**Computed c-axis thermal expansion coefficient at 300 K and Young's modulus for crystals of space group R3m**

This table lists 9 crystals of space group R3m. For each one it gives the c-axis thermal expansion coefficient at 300 K and Young's modulus. All values were calculated with PET-OMAD-S in UPET.

| crystal | c-axis thermal expansion coefficient at 300 K (×10⁻⁶/K) | Young's modulus (GPa) |
|---|---|---|
| K4CdAsP | 57.2 | 19.6 |
| MgPbTeSe | 7.2 | 64.0 |
| Zn2TeS | 25.9 | 66.3 |
| GaTlAsP | 15.4 | 76.5 |
| GaInP2 | 7.4 | 87.7 |
| AlBSb2 | 19.7 | 91.9 |
| ZnBeS2 | 5.3 | 112.4 |
| GaInN2 | 3.7 | 176.6 |
| AlBAsN | 0.0 | 219.6 |

Which crystal has the largest c-axis thermal expansion coefficient at 300 K? That's K4CdAsP, at 57.2 ×10⁻⁶/K. The smallest belongs to AlBAsN, at 0.0 ×10⁻⁶/K. Put the c-axis thermal expansion coefficient at 300 K next to the Young's modulus. Mostly, when one goes up, the other goes down. But look at AlBSb2 and MgPbTeSe. AlBSb2 has the larger c-axis thermal expansion coefficient at 300 K, 19.7 ×10⁻⁶/K against 7.2 ×10⁻⁶/K. Yet its Young's modulus is higher: 91.9 GPa against 64.0 GPa. Calculations like these do not show if all these crystals can be made. Some of them exist only on paper.